Listed here are 6 crystals that contain niobium together with their minimum direct gaps. The calculations used LDA as implemented in GPAW. Geometries come from a prior relaxation with PBE. Mean atomic masses come straight from the formulas, not from the calculations.

```json
[
  {"crystal": "NbBiTe5 (Pm)", "minimum direct gap (eV)": 0.547, "mean atomic mass (u)": 134.3},
  {"crystal": "Li2NbBiO6 (R3)", "minimum direct gap (eV)": 1.516, "mean atomic mass (u)": 41.2},
  {"crystal": "YNbO4 (P-4m2)", "minimum direct gap (eV)": 2.024, "mean atomic mass (u)": 41.0},
  {"crystal": "Li2NbSbO6 (R3)", "minimum direct gap (eV)": 2.876, "mean atomic mass (u)": 32.5},
  {"crystal": "NaNbO3 (R3m)", "minimum direct gap (eV)": 3.347, "mean atomic mass (u)": 32.8},
  {"crystal": "YNbO4 (P2/c)", "minimum direct gap (eV)": 3.519, "mean atomic mass (u)": 41.0}
]
```

On the whole, minimum direct gap runs against mean atomic mass: where the mean atomic mass is higher, the minimum direct gap tends to be smaller. YNbO4 (P2/c) and Li2NbSbO6 go against this: YNbO4 (P2/c) has the higher mean atomic mass of the two (41.0 u against 32.5 u), yet its minimum direct gap is larger, 3.519 eV against 2.876 eV. At the top of the range in minimum direct gap stands YNbO4 (P2/c) with 3.519 eV. At the bottom stands NbBiTe5 with 0.547 eV.